The maximum atomic spin moments of 15 crystals of space group Cm that contain oxygen follow. They were calculated with VASP 6.6.1, using r2SCAN. The geometries come from an earlier relaxation with PBE+U. Unlike the other columns, the mean atomic mass follows from the formula. A calculated result says nothing about synthesis. Some of these crystals are known only on paper.

| crystal | mean atomic mass (u) | max. spin moment of an atom (μB) |
|---|---|---|
| Ta4Mn3O13 | 54.83 | 4.49 |
| Ba5Cr3Fe2O14 | 49.10 | 3.89 |
| SrVFeO4 | 36.91 | 3.87 |
| Ni4B3BiO10 | 35.34 | 1.70 |
| TiCo4GeO8 | 34.59 | 2.67 |
| K2Fe2Ge2O7 | 34.40 | 3.66 |
| MgMn7O8 | 33.55 | 4.42 |
| NaNb4V5O18 | 33.48 | 1.82 |
| NbMn7O12 | 33.47 | 4.60 |
| V6Fe4Cu2O17 | 32.00 | 3.60 |
| Mn3Cr8FeO16 | 31.88 | 4.45 |
| NaFe11O17 | 31.35 | 4.06 |
| Mn3Al2O6 | 28.62 | 4.35 |
| Na8Mn5O10 | 26.90 | 3.34 |
| KVAl10O17 | 21.79 | 1.84 |

- There is no clear link between the mean atomic mass and the maximum atomic spin moment in these data.
- Of all entries, NbMn7O12 has the largest maximum atomic spin moment: 4.60 μB. At the other end is Ni4B3BiO10, with 1.70 μB.
- Compare NaNb4V5O18 and NbMn7O12. Mean atomic mass: 33.48 u and 33.47 u. Maximum atomic spin moment: 1.82 μB and 4.60 μB. Similar mean atomic mass, different maximum atomic spin moment.
- The mean maximum atomic spin moment is 4.28 μB for the 6 crystals that contain manganese, and 3.01 μB for the rest.